This table gathers the formation energy and electron mean free path at 300 K of 14 crystals of two elements, all computed at the PBEsol level with the unnamed code.

| crystal | structure | formation energy (eV/atom) | electron mean free path at 300 K (nm) |
|---|---|---|---|
| CuRu | WC type | 0.3405 | 3.71 |
| Cu2Rh | Immm | 0.1045 | 9.99 |
| Au5Pt3 | R-3m | 0.0335 | 24.77 |
| Cu7Rh | Fm-3m | 0.0126 | 17.47 |
| Ag3Au | P6_3/mmc | -0.0337 | 35.44 |
| AgAu | Pmmn | -0.0415 | 30.90 |
| Al3Ag5 | Cmmm | -0.0927 | 17.39 |
| Al5W | R-3c | -0.1491 | 12.14 |
| AlIr7 | Fm-3m | -0.2188 | 8.00 |
| Al5Ni | I4/mcm | -0.2540 | 14.92 |
| AlNi | P2_13 | -0.6452 | 12.94 |
| AlIr | CsCl type | -0.9263 | 111.33 |
| Zr4O | Pm-3m | -1.1829 | 5.92 |
| Li2F | CdI2 type | -1.8696 | 23.01 |

The electron mean free path at 300 K ranges from 3.71 nm for CuRu to 111.33 nm for AlIr. The electron mean free path at 300 K does not appear to follow the formation energy in any recognisable way here.